## Summary of gap between filled and empty levels and maximum atomic spin moment for point defects in crystals that contain oxygen

Calculations with PBE0@PBE in GPAW were carried out for 14 point defects in crystals that contain oxygen, and the resulting gap between filled and empty levels and maximum atomic spin moment are collected below. Relaxation of the structures had been carried out beforehand with PBEsol.

```
crystal,crystal structure,defect,gap between filled and empty levels (eV),max. spin moment of an atom (μB)
AlBiO3,R3c,"Hg-doped, cell of 40 atoms",1.6,0.12
ZnSb2O4,P4_2/mbc,"Sn-doped, cell of 28 atoms",1.6,0.20
ZnAl2O4,spinel,"H interstitial, cell of 29 atoms",2.8,0.20
ZrHf3O8,Amm2,"N-doped, cell of 24 atoms",2.3,0.22
RbKNb2O6,Amm2,8.33% N,2.8,0.25
Ba2ZrHfO6,P4/mmm,"N-doped, cell of 30 atoms",2.6,0.25
Si3CO8,C2,"H interstitial, cell of 25 atoms",4.2,0.27
Al2O3,R-3c,"Ge-doped, cell of 40 atoms",2.0,0.28
SrBi2O6,P-31m,"Bi vacancy, cell of 26 atoms",1.5,0.28
ZnBe3O4,I-42m,"Zn vacancy, +0.5% biaxial strain in the (001) plane, cell of 31 atoms",2.7,0.29
Al3GaO6,Cm,"N-doped, cell of 30 atoms",3.9,0.29
Zr3HfO8,Amm2,"Zr vacancy (site 2 of 2), cell of 23 atoms",2.2,0.42
LiTaO3,R3c,"Ta-on-Li antisite, cell of 40 atoms",1.6,0.68
LaYNb2O8,C2,"Mo-doped, cell of 24 atoms",2.4,0.72
```

For the crystals listed, the maximum atomic spin moment shows no clear dependence on the gap between filled and empty levels. Of the crystals listed, Mo-doped LaYNb2O8 has the largest maximum atomic spin moment, at 0.72 μB, and Hg-doped AlBiO3 the smallest, at 0.12 μB.